## Worked example: lattice parameter a and density of crystals with the rock-salt structure

We begin with a table of 12 crystals with the rock-salt structure, giving the lattice parameter a and density of each as calculated with r2SCAN+D4 in the program VASP.

```
crystal  a (Å)  density (g/cm³)
LiF       3.97              2.8
LiH       3.97              0.8
CoO       4.20              6.7
TaN       4.40             15.2
ZrC       4.71              6.6
NdN       5.10              7.9
InPd      5.42              9.2
CdS       5.44              6.0
BaO       5.57              5.9
EuS       5.83              6.2
YTe       6.15              6.2
BaCu      6.58              4.7
```

In this table there is no clear relation between the lattice parameter a and the density.